For 9 crystals that contain ruthenium, the table gives density of states near the Fermi level, degree of spin polarisation near the Fermi level and formation energy. The values come from PBEsol calculations that I run in Quantum ESPRESSO.

| crystal | structure | DOS within 0.2 eV of the Fermi level (states/eV per atom) | degree of spin polarisation (%) | formation energy (eV/atom) |
|---|---|---|---|---|
| Ba2ZrRuO6 | Fm-3m | 0.251 | 92 | -2.64 |
| Ca2ZrRuO6 | Fm-3m | 0.258 | 74 | -2.52 |
| Al5Ni2IrRu | Pmm2 | 0.731 | 18 | -0.22 |
| Ta4Co4NiRu | P4/mmm | 1.099 | 7 | -0.13 |
| CoIr2Ru | Cm | 1.213 | 16 | 0.04 |
| NiPtRhRu | Pmmm | 1.657 | 8 | 0.08 |
| CoNiRu | C2/m | 1.354 | 19 | 0.13 |
| CoNi2Ru | P-6m2 | 1.352 | 34 | 0.13 |
| CoNi2Ru | R3m | 1.326 | 24 | 0.23 |

As a rule, though not a strict one, a crystal with a higher formation energy also has a higher density of states near the Fermi level. CoNi2Ru (R3m) and NiPtRhRu go against this: CoNi2Ru (R3m) has the higher formation energy (0.23 eV/atom against 0.08 eV/atom), yet its density of states near the Fermi level is lower, 1.326 states/eV per atom against 1.657 states/eV per atom. Of the crystals in the table, 6 contain nickel. Their mean formation energy is 0.04 eV/atom, against -1.71 eV/atom for the others. Calculations of this kind cannot show that all of these crystals can be made. Some of them exist only on paper.